### Table of effective hole mass and band gap for crystals that contain germanium

I have now computed effective hole mass and band gap for 7 crystals that contain germanium with r2SCAN, running GPAW, and the results are collected in the following table. The mean atomic mass in the table is not a calculated result. It follows directly from the formula of each crystal.

```
crystal                hole mass (mₑ)  mean atomic mass (u)  band gap (eV)
Ge7Te6Se (R3)                   0.209                 96.64           0.62
Ge6Te5Se (Cm)                   0.212                 96.06           0.59
Hf4SiGeSn2O16 (P-4m2)           1.476                 54.50           3.91
SiGe2SnO8 (Pm)                  1.384                 35.00           2.56
ZrSiGe2O8 (Pm)                  1.595                 32.71           2.12
Si3GeO8 (C2)                    2.382                 23.74           5.63
GeC7 (Cm)                       0.522                 19.59           1.73
```

On the whole, a larger effective hole mass is mostly found in the crystals whose band gap is larger. I note an exception in Ge7Te6Se compared with Ge6Te5Se: its band gap is larger (0.62 eV versus 0.59 eV), while its effective hole mass is smaller (0.209 mₑ versus 0.212 mₑ).